**Change in volume per atom and distance to the site's neighbours computed for aluminium-doped crystals**

The table below lists the change in volume per atom and distance to the site's neighbours of 13 aluminium-doped crystals, all calculated with MACE-MPA-0 in MACE 0.3.16.

| crystal | crystal structure | defect | change in volume (%) | mean distance to neighbours (Å) |
|---|---|---|---|---|
| SiGeN2O | Cm | Al-doped, cell of 35 atoms | -0.103 | 1.8281 |
| Ge2SiN4 | P2_1/m | Al-doped, cell of 28 atoms | 1.709 | 1.8562 |
| ZnSiO3 | R32 | Al-doped, cell of 40 atoms | 0.830 | 1.9358 |
| Ta2NiO6 | P4_2/mnm | Al-doped, cell of 36 atoms | -1.766 | 1.9749 |
| YScN2 | P3m1 | Al-doped, cell of 36 atoms | -1.215 | 2.2493 |
| ZnS | P6_3mc | Al-doped, cell of 36 atoms | -0.509 | 2.2949 |
| NaSnP | P6_3mc | Al-doped, cell of 24 atoms | -0.786 | 2.3787 |
| Si5Ge | I-4m2 | Al-doped, cell of 30 atoms | 1.086 | 2.4549 |
| Cd3Hg3Te2SeS3 | P31m | Al-doped, cell of 36 atoms | -0.850 | 2.5157 |
| LaNiIrAs2 | P4/nmm | Al-doped, cell of 30 atoms | 1.143 | 2.6064 |
| Rh3Pb2Se2 | R-3m | Al-doped, cell of 28 atoms | -1.647 | 2.7402 |
| Ti5Sn3 | P6_3/mcm | Al-doped, cell of 32 atoms | -1.169 | 2.8304 |
| Zn5In | R32 | Al-doped, cell of 24 atoms | 0.730 | 2.8326 |

At one end of the range sits Al-doped Zn5In, whose distance to the site's neighbours is 2.8326 Å, and at the other end sits Al-doped SiGeN2O, with 1.8281 Å. Within this table, the change in volume per atom and the distance to the site's neighbours show no clear relation to each other. Taken as a group, the 3 crystals that contain oxygen average 1.9129 Å in distance to the site's neighbours, against 2.4759 Å for all other entries.